# Calculated band gaps for crystals of space group R-3m that contain nitrogen

For this comparison I took 14 crystals of space group R-3m that contain nitrogen and calculated their band gaps with PBE, using ABINIT. Unlike the other values, the mean atomic mass comes straight from the chemical formula.

| crystal | mean atomic mass (u) | band gap (eV) |
|---|---|---|
| CaCN2 | 20.0 | 3.6 |
| Si5GeN8 | 23.2 | 2.4 |
| ZrSi5N8 | 24.6 | 1.6 |
| GaAl3N4 | 25.8 | 2.9 |
| Si3Ge3N8 | 29.6 | 2.6 |
| SiGe5N8 | 35.9 | 2.1 |
| Al3In2N5 | 38.1 | 2.1 |
| TiCr3N | 43.6 | 0.0 |
| Cr3GeN | 48.5 | 0.0 |
| Sr2NCl | 56.2 | 1.9 |
| Zr3N2 | 60.3 | 0.0 |
| Sr2BrN | 67.3 | 1.8 |
| Hf2CN | 95.7 | 0.0 |
| Hf3N2 | 112.7 | 0.0 |

The band gap and the mean atomic mass largely move against each other: the larger the one, the lower the other, as a rule. The tendency does not hold for Sr2BrN compared with TiCr3N. Although the band gap of Sr2BrN is larger (1.8 eV against 0.0 eV), its mean atomic mass, 67.3 u, is higher than the 43.6 u of TiCr3N.